I calculated electron affinity, ionisation energy and minimum direct gap for 11 films that contain arsenic with LDA, using SIESTA. The results are collected in the table below. I took the crystal structures from a previous relaxation with PBE.

| crystal | crystal structure | film | electron affinity (eV) | ionisation energy (eV) | minimum direct gap (eV) |
|---|---|---|---|---|---|
| Ga2In3AsP4(11-20) | R3m | 4.1 Å | 3.705 | 5.505 | 1.959 |
| AlGa2SbAs2(010) | Cm | 6.3 Å | 4.874 | 5.103 | 0.615 |
| Y4CdAs4S(11-20) | R3m | 6.8 Å | 3.422 | 4.131 | 0.752 |
| AlGa2As3(11-20) | P3m1 | 4.1 Å | 3.730 | 5.467 | 1.800 |
| ScAsO4(110) | I4_1/amd | 7.2 Å | 5.081 | 7.952 | 2.870 |
| AlGaInAs3(010) | Imm2 | 8.3 Å | 4.090 | 5.168 | 1.118 |
| In4AsP2N(11-20) | R3m | 8.2 Å | 4.526 | 5.266 | 0.755 |
| Ga3SbAs2(010) | Imm2 | 12.6 Å | 4.232 | 4.749 | 0.518 |
| Al2GaAsP2(11-20) | P3m1 | 3.9 Å | 3.814 | 5.833 | 2.095 |
| Al2GaAs3(100) | Imm2 | 10.2 Å | 4.464 | 5.284 | 1.217 |
| Al2InSb2As(11-20) | P3m1 | 4.4 Å | 3.746 | 5.250 | 1.506 |

The highest ionisation energy in the table belongs to ScAsO4(110) (7.952 eV), the lowest to Y4CdAs4S(11-20) (4.131 eV). On the whole, a higher ionisation energy goes with a larger minimum direct gap in this table. This does not hold for AlGa2SbAs2(010) and Y4CdAs4S(11-20). Although AlGa2SbAs2(010) has the higher ionisation energy (5.103 eV against 4.131 eV), its minimum direct gap of 0.615 eV is smaller than that of Y4CdAs4S(11-20), 0.752 eV.